Using VASP 6.6.1 with PBE, the surface energy, minimum direct gap, electron affinity and mean nearest-neighbour distance were calculated for 7 films that contain carbon, and the results are gathered in the table.

| crystal | crystal structure | film | surface energy (J/m²) | minimum direct gap (eV) | electron affinity (eV) | mean nearest-neighbour distance (Å) |
|---|---|---|---|---|---|---|
| TiSiC2(11-20) | P6_3mc | 6.4 Å | 1.8 | 0.958 | 3.45 | 1.873 |
| HfC(0001) | P6_3/mmc | 7.0 Å | 1.6 | 0.907 | 3.21 | 2.223 |
| Al2Ga2C3(11-20) | R-3m | 8.4 Å | 1.5 | 1.167 | 3.92 | 1.982 |
| MgC2(001) | I4/mmm | 8.4 Å | 1.0 | 2.766 | 4.12 | 1.573 |
| Ag2CO3(001) | P2_1/m | 5.0 Å | 0.3 | 1.828 | 4.31 | 1.563 |
| SiPbC2(11-20) | P6_3mc | 6.8 Å | 0.2 | 0.480 | 3.21 | 1.822 |
| CO2(100) | P4_12_12 | 4.1 Å | -1.0 | 4.823 | 3.31 | 1.250 |

The mean nearest-neighbour distance spans from 1.250 Å for CO2(100) up to 2.223 Å for HfC(0001). Looking down the table, the crystals with a larger mean nearest-neighbour distance mostly show a higher surface energy as well. HfC(0001) does not fit this tendency: its mean nearest-neighbour distance is larger than that of TiSiC2(11-20) (2.223 Å against 1.873 Å), yet its surface energy is lower (1.6 J/m² against 1.8 J/m²).